## Table of electron affinity, band gap and surface energy for films with (100) faces

Listed below are 17 films with (100) faces with their electron affinity, band gap and surface energy, as calculated with PBE in VASP.

| crystal | crystal structure | film | electron affinity (eV) | band gap (eV) | surface energy (J/m²) |
|---|---|---|---|---|---|
| BaClF(100) | P4/nmm | 8.9 Å | 1.3 | 5.138 | 0.36 |
| HfO2(100) | C2/m | 6.3 Å | 2.5 | 3.144 | 1.58 |
| Na5I2Cl3(100) | C2/m | 12.3 Å | 3.0 | 3.696 | 0.23 |
| SiO2(100) | P4_32_12 | 5.1 Å | 3.0 | 5.564 | 0.66 |
| YSc4N5(100) | C2/m | 9.4 Å | 3.1 | 0.649 | 2.78 |
| ZrO2(100) | Pca2_1 | 5.3 Å | 3.5 | 3.756 | 1.00 |
| ScGaO3(100) | Pnma | 8.1 Å | 3.8 | 2.438 | 1.33 |
| Ga2InAsP2(100) | Imm2 | 8.1 Å | 3.9 | 1.250 | 0.56 |
| Al2GaAs3(100) | I-4m2 | 8.1 Å | 4.1 | 1.132 | 0.65 |
| ZnCd2S3(100) | I-4m2 | 8.1 Å | 4.2 | 1.778 | 0.35 |
| MgTiO3(100) | C2/m | 19.0 Å | 4.2 | 3.348 | 0.25 |
| CdBiS2Br(100) | C2/m | 13.2 Å | 4.3 | 0.811 | 0.30 |
| Ge4Se5S3(100) | C2 | 10.2 Å | 4.3 | 1.323 | 0.27 |
| AlIn2As3(100) | I-4m2 | 6.4 Å | 4.6 | 0.378 | 0.56 |
| Nb2S5(100) | C2 | 7.8 Å | 5.3 | 1.030 | 0.01 |
| ZnSnO3(100) | C2/m | 18.9 Å | 5.5 | 0.557 | 0.59 |
| In2O3(100) | C2/m | 12.9 Å | 5.6 | 0.898 | 0.49 |

The table showed a tendency for crystals of larger band gap to have a smaller electron affinity. The tendency did not hold for Ge4Se5S3(100) and YSc4N5(100). With a larger band gap (1.323 eV against 0.649 eV), Ge4Se5S3(100) nevertheless had the larger electron affinity of the two (4.3 eV against 3.1 eV). Of the crystals listed, In2O3(100) had the largest electron affinity, 5.6 eV, and BaClF(100) had the smallest electron affinity, 1.3 eV.